**Table of ionisation energy, band gap and electron affinity for films that contain fluorine**

The table below gives the ionisation energy, band gap and electron affinity of 10 films that contain fluorine, calculated with PBE0@PBE in GPAW 26.7.0. Keep in mind that the structures were not relaxed with the same method: the relaxation was done with PBE.

```
crystal	crystal structure	film	ionisation energy (eV)	band gap (eV)	electron affinity (eV)
CdF2(111)	fluorite	15.9 Å	10.388	5.81	4.57
HfAlN2F(11-20)	P-6m2	6.6 Å	5.408	1.93	3.48
YTeF(100)	P4/nmm	12.2 Å	5.298	2.38	2.91
Ca2ClF3(010)	–	8 Å, Cl at the surface	8.224	5.86	2.36
SnF2(001)	P4_12_12	10.7 Å	6.810	5.09	1.72
Ca2PbF6(10-10)	P-3m1	7.0 Å	8.500	6.82	1.68
NaBiF4(11-20)	R-3m	8.2 Å	8.229	6.58	1.65
Rb2SnF6(10-10)	P-3m1	21.4 Å	9.700	8.20	1.50
CaF2(010)	–	8 Å, F at the surface	10.179	8.72	1.46
YF3(010)	Pnma	10.4 Å	11.369	10.24	1.13
```

Of all the crystals listed, YF3(010) has the largest band gap (10.24 eV) and HfAlN2F(11-20) the smallest (1.93 eV). A larger band gap usually goes with a smaller electron affinity in this table. This is a tendency, and it has exceptions. A counterexample is CdF2(111), which has a larger band gap than YTeF(100) (5.81 eV against 2.38 eV) and still an electron affinity that is larger (4.57 eV against 2.91 eV). CdF2(111) and Ca2ClF3(010) have nearly the same band gap, 5.81 eV and 5.86 eV, but clearly different electron affinities: 4.57 eV and 2.36 eV.